This table gives calculated effective electron mass, effective hole mass and band gap for 7 crystals that contain tellurium. The method is PBEsol, and the calculations were done in the unnamed code. The mean atomic mass comes from the formula alone, not from the calculations.

| crystal | structure | electron mass (mₑ) | mean atomic mass (u) | hole mass (mₑ) | band gap (eV) |
|---|---|---|---|---|---|
| MgPb5Te3Se3 | P3m1 | 0.4 | 140 | 0.528 | 0.7 |
| Li2Al2TeSe3 | C2 | 0.3 | 54 | 0.527 | 2.5 |
| BiTeF | P6_3mc | 0.3 | 119 | 0.462 | 1.1 |
| Al3GaGeSb2Te | Cm | 0.1 | 74 | 0.165 | 0.6 |
| Zn3Te2Se | I-4m2 | 0.1 | 88 | 0.185 | 1.0 |
| Ga2CuAgTe2S2 | C2 | 0.1 | 79 | 0.130 | 0.3 |
| Mg2Cd2HgTe5 | R3m | 0.1 | 111 | 0.157 | 0.5 |

The band gap ranges from 0.3 eV for Ga2CuAgTe2S2 to 2.5 eV for Li2Al2TeSe3. There is a broad trend in the table. A larger effective hole mass tends to go with a larger band gap, though not in every case. MgPb5Te3Se3 and BiTeF go against this. Although MgPb5Te3Se3 has the larger effective hole mass of the two (0.528 mₑ and 0.462 mₑ), its band gap of 0.7 eV is smaller than the 1.1 eV of BiTeF.